For 8 crystals that contain oxygen, we calculated the minimum direct gaps using r2SCAN as implemented in the unnamed plane-wave code, and the results are collected here. Before the calculations, the structures were relaxed using PBEsol. The mean atomic mass is not a calculated result but follows directly from the formula.

```
crystal,structure,minimum direct gap (eV),mean atomic mass (u)
SrSc2ZrO6,R32,3.72,36.5
Zr4SeO7,Pmm2,1.52,46.3
HfWO5,I4mm,1.97,63.2
TiGeTeO2,I4mm,0.76,56.0
KZr2AlO6,Amm2,3.97,34.5
MgZnO2,P3m1,2.13,30.4
ZrHfSn2Pb4O12,Amm2,2.93,76.4
NaCoO2,R-3m,1.86,28.5
```

Among these crystals, KZr2AlO6 has the largest minimum direct gap (3.97 eV) and TiGeTeO2 the smallest (0.76 eV). In this table, the mean atomic mass and the minimum direct gap show no clear relation. The mean minimum direct gap comes to 3.04 eV across the 4 crystals that contain zirconium, and to 1.68 eV across the others.